Calculated band gaps for crystals that contain arsenic

We use the unnamed code to calculate, with r2SCAN+D3(BJ)-ATM, the band gaps of 9 crystals that contain arsenic. The table collects the results. All structures here are relaxed beforehand with PBE+D3(BJ). The column of mean atomic mass needs no calculation. We read it off the formula.

| crystal | structure | band gap (eV) | mean atomic mass (u) |
|---|---|---|---|
| As2Te3 | C2/m | 0.19 | 107 |
| Sb2AsI2Cl | Pmc2_1 | 0.57 | 101 |
| CaAsTe3 | R-3 | 1.06 | 100 |
| Sb4As3Br3 | C2/m | 0.00 | 95 |
| ScCuAsCl | R3m | 0.00 | 55 |
| AsH4F | P6_3mc | 5.60 | 16 |
| As3PH16F4 | Cm | 5.65 | 14 |
| AsPH8F2 | Cm | 5.70 | 13 |
| AsP3H16F4 | Cm | 5.78 | 11 |

Crystals with a larger band gap mostly have a lower mean atomic mass. Compare Sb2AsI2Cl and ScCuAsCl. The band gap of Sb2AsI2Cl is larger, 0.57 eV against 0.00 eV, but its mean atomic mass is higher: 101 u against 55 u.

Calculations of this kind do not tell us whether all of these crystals can be made. Some of them exist only on paper.